### Crystals that contain oxygen compared by transverse speed of sound and shear modulus

For 9 crystals that contain oxygen, we calculated transverse speed of sound and shear modulus with PBEsol, using the unnamed plane-wave code. The results are given in the following table.

\begin{tabular}{lrr}
\hline
crystal & transverse speed of sound (km/s) & shear modulus (GPa) \\
\hline
Bi8TeSe3O8 (C2/m) & 1.943 & 36.38 \\
Ba4SrO5 (I4/m) & 2.580 & 39.82 \\
Co2CuBiO4 (C2/m) & 2.736 & 62.93 \\
In2O3 (R-3c) & 2.953 & 63.07 \\
Mg2Pd3O8 (P6\_3mc) & 3.038 & 52.92 \\
TiVO4 (I-4m2) & 3.349 & 46.25 \\
ZrHfGe2O8 (C2/m) & 3.553 & 83.90 \\
LuTaSi2O8 (I-4m2) & 3.874 & 103.91 \\
ScAlGa2O6 (R3) & 4.268 & 94.62 \\
\hline
\end{tabular}

The shear modulus ranges from 36.38 GPa for Bi8TeSe3O8 to 103.91 GPa for LuTaSi2O8. There is a general tendency for the shear modulus to be higher in crystals whose transverse speed of sound is higher. Not every pair follows the rule. For TiVO4 the transverse speed of sound is 3.349 km/s and for Co2CuBiO4 it is 2.736 km/s, yet the shear modulus of TiVO4 (46.25 GPa) is lower than that of Co2CuBiO4 (62.93 GPa). Calculations of this kind do not show whether all of these crystals can be made, and some of them exist only on paper.